This table collects calculated density, mean nearest-neighbour distance and maximum atomic spin moment for 6 crystals that contain manganese, obtained with PBE in GPAW 26.7.0.

\begin{tabular}{lrrr}
\hline
crystal & density (g/cm³) & mean nearest-neighbour distance (Å) & max. spin moment of an atom (μB) \\
\hline
MnGa2Mo (P2\_1/m) & 8.220 & 2.5856 & 2.53 \\
MnCo2RuSn2 (P-3m1) & 9.585 & 2.6176 & 3.26 \\
MnFeO2 (I4\_1/amd) & 5.658 & 2.1658 & 4.14 \\
MnTl2CoBr6 (P-3m1) & 5.432 & 2.7828 & 4.22 \\
HfTiMn2O6 (R3) & 6.132 & 2.0054 & 4.29 \\
Li6MnCl8 (Fm-3m) & 2.275 & 2.5593 & 4.33 \\
\hline
\end{tabular}

Crystals with a higher density mostly have a smaller maximum atomic spin moment. MnCo2RuSn2 goes against this tendency: its density is higher than that of MnGa2Mo (9.585 g/cm³ against 8.220 g/cm³), yet its maximum atomic spin moment is larger (3.26 μB against 2.53 μB). Li6MnCl8 has the largest maximum atomic spin moment in the table, 4.33 μB, and MnGa2Mo has the smallest, 2.53 μB.

Whether all of these crystals can be made is not shown by the calculations, and some exist only on paper.